The table lists the minimum optical phonon frequency and transverse speed of sound of 14 crystals that contain gallium. The values were calculated with MACE-MPA-0 in MACE. The mean atomic mass was not computed in the calculations. It is derived from the formula.

```
crystal               mean atomic mass (u)  min. optical phonon at Γ (cm⁻¹)  transverse speed of sound (km/s)
AlGaBN3 (C222_1)                        25                            189.3                               5.3
ScAl2GaN4 (P3m1)                        28                             89.9                               4.3
Mn2GaCo4Si (R-3m)                       55                            133.4                               3.5
Ca4AlGa3Si4H4 (P3m1)                    32                             84.6                               3.5
YGa2InO6 (P-3m1)                        44                             90.4                               3.4
Mn3Ga2Co6Si (I4/mmm)                    57                            139.1                               3.4
YGaO3 (R32)                             41                            120.6                               3.3
AlGaIn4N6 (Cm)                          53                             95.0                               3.2
GaNi7P2 (I4/mmm)                        54                            108.8                               3.1
GaSb (wurtzite)                         96                             47.6                               2.2
Ga3BAs3N (Cm)                           57                             54.1                               2.2
GaCu2BiO4 (P-3m1)                       59                             31.6                               1.8
GaAuTeSe (P4/mmm)                      118                            -51.8                               1.8
AlGaAu (P4mm)                           98                             56.9                               1.1
```

The minimum optical phonon frequency ranges from -51.8 cm⁻¹ for GaAuTeSe to 189.3 cm⁻¹ for AlGaBN3. The minimum optical phonon frequency and the transverse speed of sound tend to rise together. A higher minimum optical phonon frequency usually goes with a higher transverse speed of sound. The tendency does not hold for YGaO3 and ScAl2GaN4. The minimum optical phonon frequency of YGaO3 is higher: 120.6 cm⁻¹ against 89.9 cm⁻¹. But its transverse speed of sound is lower: 3.3 km/s against 4.3 km/s. Some frequencies in the table are negative. By convention, these are imaginary frequencies. Their presence shows that the structure is not stable in this form. Some of these crystals exist only on paper. Calculations of this kind do not show which of them can be made.